### Band gap, ionisation energy and electron affinity for a set of films with (10-10) faces

We report here the band gap, ionisation energy and electron affinity of 14 films with (10-10) faces. Each value comes from an HSE06@PBE calculation run in GPAW. These calculations start from structures that had previously been relaxed with r2SCAN.

```
crystal	crystal structure	film	band gap (eV)	ionisation energy (eV)	electron affinity (eV)
MgS(10-10)	wurtzite	10.5 Å	4.287	7.09	2.801
KAgBr2(10-10)	P-3m1	7.3 Å	3.557	6.39	2.836
ZnSe(10-10)	wurtzite	10.4 Å	2.713	6.33	3.616
MgTe(10-10)	wurtzite	7.9 Å	3.297	6.30	3.003
ZnTe(10-10)	P6_3mc	3.7 Å	2.756	5.97	3.218
Al2GaB3N6(10-10)	P31m	4.3 Å	3.218	5.86	2.646
GaP(10-10)	wurtzite	6.6 Å	2.209	5.76	3.552
Ga2InP3(10-10)	P6_3mc	6.8 Å	1.976	5.54	3.565
SiC(10-10)	wurtzite	10.7 Å, H-capped	3.729	5.53	1.802
BP(10-10)	wurtzite	13.8 Å	1.251	5.34	4.087
SiSn(10-10)	wurtzite	3.7 Å, H-capped	2.083	5.23	3.144
AlGaInAs3(10-10)	P6_3mc	10.6 Å	1.465	5.19	3.727
Mg3Se2S(10-10)	P-3m1	9.8 Å	1.618	4.98	3.364
Mg2SnS3(10-10)	P-3m1	16.4 Å	1.465	4.39	2.925
```

Among these crystals, BP(10-10) has the largest electron affinity (4.087 eV), while SiC(10-10) has the smallest (1.802 eV). When the crystals are compared pairwise, the one with the larger band gap mostly has the smaller electron affinity. An exception is found in ZnSe(10-10) and Mg2SnS3(10-10). The band gap is 2.713 eV for ZnSe(10-10) and 1.465 eV for Mg2SnS3(10-10), so ZnSe(10-10) has the larger band gap, while its electron affinity, 3.616 eV, is larger than that of Mg2SnS3(10-10), 2.925 eV. Crystals that contain phosphorus, of which there are 3, show a mean electron affinity of 3.735 eV, while the other crystals average 3.007 eV.